### Point defects in crystals that contain gallium and their calculated distance to the site's neighbours and change in volume per atom

The following table gives distance to the site's neighbours and change in volume per atom for 10 point defects in crystals that contain gallium. The values were obtained from SCAN calculations performed with GPAW.

| crystal | crystal structure | defect | mean distance to neighbours (Å) | change in volume (%) |
|---|---|---|---|---|
| GaIn3P4 | Amm2 | 25% Se | 2.653 | 6.814 |
| Zn2Al3GaO8 | R-3m | Cu-doped, cell of 28 atoms | 1.963 | 0.022 |
| AlGa2N3 | I-4m2 | Sn-doped, cell of 30 atoms | 2.095 | 3.600 |
| GaP | I-4m2 | 25% Sn, +2.4% biaxial strain in the (001) plane | 2.596 | 5.423 |
| Ga2PN | P3m1 | 25% S, −2% biaxial strain in the (0001) plane | 2.394 | 3.038 |
| Ga3AlN4 | P-43m | 16.7% Sn | 2.082 | 5.293 |
| GaN | wurtzite | 25% Au | 2.145 | 6.195 |
| GaSb | wurtzite | 25% Ge | 2.664 | 2.262 |
| Ga2Cu | P4/mmm | 25% Si | 2.623 | −1.091 |
| Ga2In5P7 | Imm2 | Pb-doped, cell of 28 atoms | 2.696 | 1.698 |

Of all entries, the change in volume per atom is largest for GaIn3P4 with 25% Se, at 6.814 %, and smallest for Ga2Cu with 25% Si, at −1.091 %. No clear relation between distance to the site's neighbours and change in volume per atom is evident in this table. GaP with 25% Sn (distance to the site's neighbours 2.596 Å, change in volume per atom 5.423 %) and Ga2Cu with 25% Si (distance to the site's neighbours 2.623 Å, change in volume per atom −1.091 %) are nearly matched in the first property and distinct in the second.